**The distance to the site's neighbours and change in volume per atom of point defects in crystals that contain tantalum**

The table below lists the distance to the site's neighbours and change in volume per atom of 9 point defects in crystals that contain tantalum, all calculated with MACE-MPA-0 in MACE 0.3.16.

```
crystal	crystal structure	defect	mean distance to neighbours (Å)	change in volume (%)
Mg2TaN3	C2/m	Sn-doped, cell of 36 atoms	2.202	1.80
Ta3NbN4	Pm	8.33% Zr	2.165	1.51
TaNbW2	P2/m	12.5% Zr	2.841	0.62
TaVO5	P4/nmm	Ge-doped, cell of 28 atoms	1.759	-0.58
Ti3Ta3Cu2Ru4	P-3m1	8.33% Sc	2.909	0.60
TiTaSi2Ge2	C2	Hf-doped, cell of 36 atoms	2.929	0.76
TaAlN2O	Cc	W-doped, cell of 30 atoms	1.884	0.61
TaMo4	I4/m	Zr-doped, cell of 25 atoms	2.804	0.66
Ta2O5	Pmmn	12.5% Hf	2.077	1.32
```

No clear relation between distance to the site's neighbours and change in volume per atom appears in this table.